For this entry we calculated the band gaps of 9 crystals of space group P4/nmm, using HSE06 as implemented in VASP. Before these calculations, all structures had been relaxed with PBE. No calculation is needed for the mean atomic mass: it follows from the chemical formula.

```
crystal     band gap (eV)  mean atomic mass (u)
SrTiN2               1.91                  40.9
BaSrScNbO6           1.92                  45.9
SrClF                7.38                  47.4
BaSrHfTiO6           3.15                  54.7
NaMgSb               1.62                  56.4
SrSnN2               1.50                  58.6
KMgSb                1.92                  61.7
LaAgSO               2.39                  73.7
SrIF                 5.38                  77.8
```

As far as this table goes, the mean atomic mass and the band gap are not related in any obvious way.

Keep in mind that these calculations say nothing about whether every one of these crystals can actually be made. Some exist only on paper.